Calculations with rev-vdW-DF2 in CP2K give the work function and density of states near the Fermi level of the 7 films with (001) faces that contain silicon shown in the table. The calculations use structures relaxed earlier with PBE.

```
crystal        crystal structure    film  work function (eV)  DOS within 0.2 eV of the Fermi level (states/eV per atom)
TiCoSi(001)                 Pnma  10.3 Å               3.743                                                      1.094
TiSi(001)                   Pnma  10.0 Å               4.129                                                      0.860
Ta2NbSi6(001)               C222  13.2 Å               4.558                                                      0.676
TiVSi4(001)                 P2/c   8.1 Å               4.461                                                      0.642
PdSi(001)                   Pnma  12.4 Å               4.621                                                      0.475
TiSi2(001)                  Cmcm  12.5 Å               4.722                                                      0.292
HfTiSi4(001)                C2/m  21.7 Å               4.493                                                      0.220
```

In most cases the work function is smaller where the density of states near the Fermi level is higher. PdSi(001) departs from this: its density of states near the Fermi level is higher than that of HfTiSi4(001) (0.475 states/eV per atom against 0.220 states/eV per atom), yet its work function is larger (4.621 eV against 4.493 eV). Of the crystals listed, TiSi2(001) has the largest work function (4.722 eV) and TiCoSi(001) the smallest work function (3.743 eV).